### The transverse speed of sound, longitudinal speed of sound, band gap and Young's modulus of crystals that contain gallium

Each of the 7 crystals that contain gallium below appears with its transverse speed of sound, longitudinal speed of sound, band gap and Young's modulus. The values come from calculations with PBEsol in the unnamed plane-wave code.

| crystal | transverse speed of sound (km/s) | longitudinal speed of sound (km/s) | band gap (eV) | Young's modulus (GPa) |
|---|---|---|---|---|
| AlGa3GeSb2Te (Cm) | 2.419 | 4.231 | 0.26 | 75.36 |
| Ga2InAs3 (P6_3mc) | 2.511 | 4.469 | 0.00 | 86.75 |
| Ga4BSb2As3 (R3m) | 2.717 | 4.720 | 0.00 | 102.01 |
| Ga2CuPSe2 (I-4m2) | 2.642 | 4.890 | 0.16 | 93.24 |
| Ga7As6P (R3) | 2.939 | 5.038 | 0.61 | 110.74 |
| Sc7Ga5Ge6O30 (P1) | 3.638 | 7.159 | 3.27 | 159.99 |
| AlGaO3 (R32) | 4.767 | 8.621 | 4.03 | 306.08 |

The band gap and the longitudinal speed of sound mostly rise together in this table. AlGa3GeSb2Te and Ga4BSb2As3 run against this trend: AlGa3GeSb2Te has the larger band gap (0.26 eV against 0.00 eV), yet its longitudinal speed of sound is lower, 4.231 km/s against 4.720 km/s.